Calculated formation energies of crystals of three elements

The formation energies shown here for 14 crystals of three elements were not measured but calculated, with PBE+D3(BJ) as implemented in GPAW. The mean atomic mass given in the table was not a result of the calculations but followed directly from the chemical formula.

| crystal | mean atomic mass (u) | formation energy (eV/atom) |
|---|---|---|
| BePbN2 (P-6m2) | 61 | 1.238 |
| Al2TeSe (Cm) | 65 | -0.449 |
| TiClO (Pmmn) | 33 | -2.365 |
| Zn5CdTe6 (Amm2) | 100 | -0.072 |
| ZrPtSe4 (C2/m) | 100 | -0.750 |
| MgPbO2 (Amm2) | 66 | -1.603 |
| AlBSb2 (Amm2) | 70 | 0.658 |
| ZrMo3S8 (P-6m2) | 53 | -1.071 |
| PtSeS (Cm) | 102 | -0.406 |
| WSnS4 (Pmma) | 72 | -0.434 |
| Hf2Br3Cl3 (P-62m) | 88 | -1.684 |
| PtRhTe4 (C2/m) | 135 | -0.426 |
| InB2N3 (Cm) | 30 | -0.336 |
| Fe2PBr (P4mm) | 56 | -0.064 |

The formation energy was highest for BePbN2, at 1.238 eV/atom, and lowest for TiClO, at -2.365 eV/atom. Within this set of crystals, the mean atomic mass and the formation energy showed no clear connection.